What follows are 8 crystals of space group P3m1 with their Poisson's ratio and band gap. Every value comes from our own r2SCAN+rVV10 calculations in VASP 6.6.1.

| crystal | Poisson's ratio | band gap (eV) |
|---|---|---|
| Hf3Se5S | 0.216 | 0.779 |
| WSnSe2S2 | 0.237 | 0.000 |
| PtSnSe2S2 | 0.248 | 0.581 |
| TiSnSe4 | 0.261 | 0.242 |
| MgCdHgTe3 | 0.353 | 0.675 |
| MgCdHgS3 | 0.378 | 1.100 |
| Cd4Se3S | 0.381 | 1.090 |
| NiH2O2 | 0.419 | 2.161 |

No crystal in the table has a Poisson's ratio above that of NiH2O2 (0.419) or below that of Hf3Se5S (0.216). Crystals with a larger band gap tend to have a higher Poisson's ratio as well, though this is a tendency and not a strict rule. Take Hf3Se5S (band gap 0.779 eV, Poisson's ratio 0.216) and TiSnSe4 (band gap 0.242 eV, Poisson's ratio 0.261). The first has the larger band gap, but its Poisson's ratio is lower, which goes against the trend. The mean Poisson's ratio is 0.269 among the 5 crystals that contain selenium and 0.383 among the rest.